# Crystals with the wurtzite structure that contain tellurium: calculated shear modulus, bulk modulus and lattice parameter a

Calculated values of the shear modulus, bulk modulus and lattice parameter a are reported for 6 crystals with the wurtzite structure that contain tellurium. UPET was used throughout, with PET-OMAD-S as the method.

| crystal | shear modulus (GPa) | bulk modulus (GPa) | a (Å) |
|---|---|---|---|
| RhTe | 7.8 | 75.1 | 3.663 |
| HgTe | 10.0 | 37.7 | 4.597 |
| MgTe | 11.5 | 36.2 | 4.558 |
| CdTe | 13.1 | 40.5 | 4.584 |
| ZnTe | 23.2 | 48.3 | 4.281 |
| BeTe | 40.6 | 59.1 | 3.955 |

In most cases, the lattice parameter a is smaller where the bulk modulus is higher. A deviation is observed for HgTe compared with MgTe. Its bulk modulus is higher (37.7 GPa against 36.2 GPa), but its lattice parameter a (4.597 Å) is larger than that of MgTe (4.558 Å).